Here 7 crystals of space group R-3 are listed with band gap and density. These values were calculated in VASP 6.6.1 with PBE.

```
crystal  band gap (eV)  density (g/cm³)
SnH               1.58            4.136
Zr2HfS6           1.16            3.980
Te                0.60            5.728
Si6C              0.57            2.528
BeTe6             0.20            5.748
In6O              0.00            6.857
ZrHfSe3           0.00            7.134
```

Crystals with a higher density mostly have a smaller band gap. The rule has exceptions. One exception is SnH. Its density of 4.136 g/cm³ exceeds the 2.528 g/cm³ of Si6C. Its band gap, 1.58 eV, is nevertheless larger than the 0.57 eV of Si6C. Band gaps calculated with PBE are usually smaller than measured ones.